**Survey of crystals of three elements with respect to minimum direct gaps**

Calculations with HSE06 in VASP were carried out for 13 crystals of three elements. The table gives the resulting minimum direct gaps. The geometries were taken from an earlier relaxation carried out with PBEsol. Unlike the other columns, the mean atomic mass is derived from the formula alone and was not calculated.

```json
[
  {"crystal": "AlHO2", "structure": "Pmn2_1", "mean atomic mass (u)": 15.0, "minimum direct gap (eV)": 8.02},
  {"crystal": "LiAlO2", "structure": "P4_12_12", "mean atomic mass (u)": 16.5, "minimum direct gap (eV)": 6.53},
  {"crystal": "GeC3O8", "structure": "C2", "mean atomic mass (u)": 19.7, "minimum direct gap (eV)": 6.36},
  {"crystal": "NaAlO2", "structure": "Fd-3m", "mean atomic mass (u)": 20.5, "minimum direct gap (eV)": 2.87},
  {"crystal": "Mg2TiO4", "structure": "Imma", "mean atomic mass (u)": 22.9, "minimum direct gap (eV)": 4.38},
  {"crystal": "TiSiO4", "structure": "I-4m2", "mean atomic mass (u)": 23.3, "minimum direct gap (eV)": 3.98},
  {"crystal": "MgSO", "structure": "R3m", "mean atomic mass (u)": 24.1, "minimum direct gap (eV)": 0.59},
  {"crystal": "Si3SnO8", "structure": "Cmmm", "mean atomic mass (u)": 27.6, "minimum direct gap (eV)": 5.36},
  {"crystal": "FeSbO3", "structure": "R3c", "mean atomic mass (u)": 45.1, "minimum direct gap (eV)": 3.11},
  {"crystal": "Li2CuBr3", "structure": "P-3m1", "mean atomic mass (u)": 52.9, "minimum direct gap (eV)": 3.88},
  {"crystal": "FeSbS", "structure": "P2_1/c", "mean atomic mass (u)": 69.9, "minimum direct gap (eV)": 1.73},
  {"crystal": "Hf4SeS7", "structure": "R3m", "mean atomic mass (u)": 84.8, "minimum direct gap (eV)": 1.12},
  {"crystal": "MgCd4Te5", "structure": "R3m", "mean atomic mass (u)": 111.2, "minimum direct gap (eV)": 1.76}
]
```

In general, the mean atomic mass is lower where the minimum direct gap is larger, with some exceptions. Not every pair follows the trend, however. Si3SnO8 has a larger minimum direct gap than NaAlO2, with 5.36 eV compared with 2.87 eV, but its mean atomic mass of 27.6 u is higher than the 20.5 u of NaAlO2. For the 3 crystals that contain sulfur, the minimum direct gap averages 1.15 eV. The corresponding figure for the other crystals is 4.62 eV. Of the crystals in the table, AlHO2 has the largest minimum direct gap at 8.02 eV, and MgSO the smallest at 0.59 eV. With a minimum direct gap of 1.73 eV, FeSbS is close to MgCd4Te5 (1.76 eV). Their mean atomic masses, however, are clearly different: 69.9 u for FeSbS and 111.2 u for MgCd4Te5.